This table covers 14 nitrogen vacancies. Their defect formation energy and maximum gap near the Fermi level were obtained from calculations with r2SCAN in the unnamed code.

| crystal | crystal structure | defect | defect formation energy (eV) | max. gap near the Fermi level (eV) |
|---|---|---|---|---|
| GaInN2 | P3m1 | N vacancy (next to 3 Ga and 1 In), cell of 35 atoms | 2.923 | 1.55 |
| Ta3NbN4O4 | Cm | N vacancy (next to 2 Ta), cell of 35 atoms | 3.894 | 1.44 |
| Si2Ge3SnN8 | R3m | N vacancy (next to 2 Ge and 2 Si), cell of 27 atoms | 3.833 | 0.46 |
| ScAlIn3N5 | R3m | N vacancy (site 1 of 5), cell of 29 atoms | 4.708 | 0.81 |
| Sc6InN7 | C2/m | N vacancy (site 4 of 4), cell of 41 atoms | 4.147 | 0.88 |
| AlGaIn2N4 | Pm | N vacancy (site 3 of 4), cell of 31 atoms | 3.022 | 2.16 |
| AlIn2N3 | Cm | N vacancy (site 3 of 6), cell of 23 atoms | 3.343 | 1.37 |
| Li2PNO2 | Cmc2_1 | N vacancy, cell of 47 atoms | 4.335 | 1.79 |
| Sc4Al3InN8 | C2/m | N vacancy (next to 4 Al and 2 Sc), cell of 47 atoms | 4.086 | 0.77 |
| YSc2InN4 | I-4m2 | N vacancy (next to 2 In, 3 Sc and 1 Y), −0.75% biaxial strain in the (001) plane, cell of 39 atoms | 2.579 | 0.76 |
| YN | P6_3/mmc | N vacancy, cell of 47 atoms | 4.149 | 0.62 |
| AlIn7N8 | Cm | N vacancy (site 1 of 6), cell of 31 atoms | 2.223 | 1.16 |
| GaAlN2 | R3m | N vacancy (next to 3 Al and 1 Ga), cell of 27 atoms | 5.818 | 2.53 |
| Sc2GaInN4 | R-3m | N vacancy (next to 3 Ga and 3 Sc), cell of 31 atoms | 3.625 | 1.20 |

The maximum gap near the Fermi level does not follow the defect formation energy in any evident manner here. The defect formation energy is highest for the N vacancy in GaAlN2, with 5.818 eV, and lowest for the N vacancy in AlIn7N8, with 2.223 eV. The 9 crystals that contain indium have a mean defect formation energy of 3.406 eV. For the others, the mean is 4.406 eV. Although their defect formation energy is almost equal (3.894 eV for the N vacancy in Ta3NbN4O4, 3.833 eV for the N vacancy in Si2Ge3SnN8), the two crystals differ markedly in maximum gap near the Fermi level, with 1.44 eV and 0.46 eV. The energies listed apply to neutral defects, taking the pure elements as the source and sink of exchanged atoms.